## Calculated change in volume per atom and distance to the site's neighbours of point defects in crystals that contain carbon

The table below collects the change in volume per atom and distance to the site's neighbours for 13 point defects in crystals that contain carbon. Every value comes from a PET-OMat-S calculation carried out in UPET 0.3.1.

```
crystal   crystal structure                                                            defect  change in volume (%)  mean distance to neighbours (Å)
Zr2Al4C5               R-3m                                        Mo-doped, cell of 33 atoms                 -1.39                             2.32
TiSi5C6                P3m1                                                           6.67% P                 -0.61                             1.84
HfTa3C4                R-3m  N-doped, +3% biaxial strain in the (111) plane, cell of 32 atoms                 -0.11                             2.34
Zr4CN3                 R-3m                                                           8.33% O                  0.09                             2.37
Si7Ge2C                  Cm                                        Al-doped, cell of 40 atoms                  0.31                             2.41
Ca2SiCO6                R32                                                          12.5% Na                  0.87                             2.49
NbSiC2                 P3m1                                                          8.33% Ga                  0.96                             2.09
Ta2AlC             P6_3/mmc                                        Cd-doped, cell of 32 atoms                  1.10                             3.03
Si3Sn2C5               P3m1                                         B-doped, cell of 30 atoms                  1.46                             2.03
CdCN2                  R-3m                                        Al-doped, cell of 64 atoms                  1.78                             1.73
GeB12C2                  Cm                                        Si-doped, cell of 30 atoms                  3.59                             2.09
Hf2SiC                 Imm2                                                            25% Sn                  4.34                             2.33
SiGe2C                 Pmm2                                                             25% P                  6.88                             2.46
```

Of all entries, Cd-doped Ta2AlC has the largest distance to the site's neighbours, at 3.03 Å, while Al-doped CdCN2 has the smallest distance to the site's neighbours, at 1.73 Å. There is no evident connection between the distance to the site's neighbours and the change in volume per atom of the crystals listed here. A close match in distance to the site's neighbours does not imply a close match in change in volume per atom, as the comparison of Zr4CN3 with 8.33% O and Hf2SiC with 25% Sn shows: their distances to the site's neighbours are 2.37 Å and 2.33 Å, their changes in volume per atom 0.09 % and 4.34 %.